**Calculated maximum atomic spin moment, density of states near the Fermi level and distance to the site's neighbours of bismuth-doped crystals**

Unnamed-code calculations with PBEsol supplied the maximum atomic spin moment, density of states near the Fermi level and distance to the site's neighbours of the 9 bismuth-doped crystals tabulated below.

| crystal | crystal structure | defect | max. spin moment of an atom (μB) | DOS within 0.4 eV of the Fermi level (states/eV per atom) | mean distance to neighbours (Å) |
|---|---|---|---|---|---|
| KLaMoO4 | P4/nmm | Bi-doped, cell of 28 atoms | 0.507 | 0.28 | 2.373 |
| Al2NiO4 | spinel | Bi-doped, cell of 28 atoms | 1.432 | 0.30 | 2.146 |
| GdSb | rock salt | Bi-doped, cell of 32 atoms | 6.954 | 0.35 | 3.118 |
| LiMnPd2 | Heusler | Bi-doped, cell of 32 atoms | 3.821 | 0.37 | 2.733 |
| Nb3ReSe8 | – | Bi-doped, sheet, cell of 36 atoms | 0.151 | 0.37 | 2.828 |
| TiV3O8 | C2/m | Bi-doped, cell of 36 atoms | 0.796 | 0.40 | 2.248 |
| VO2 | Pnma | Bi-doped, cell of 24 atoms | 0.872 | 0.49 | 2.336 |
| MnTe2 | Pa-3 | Bi-doped, cell of 24 atoms | 3.284 | 0.81 | 2.840 |
| CoS | NiAs type | Bi-doped, cell of 36 atoms | 0.435 | 0.87 | 2.627 |

The density of states near the Fermi level ranges from 0.28 states/eV per atom for Bi-doped KLaMoO4 to 0.87 states/eV per atom for Bi-doped CoS. The maximum atomic spin moment gives little guide to the density of states near the Fermi level here. Among the 4 crystals that contain oxygen, the density of states near the Fermi level averages 0.37 states/eV per atom. The remaining crystals average 0.55 states/eV per atom.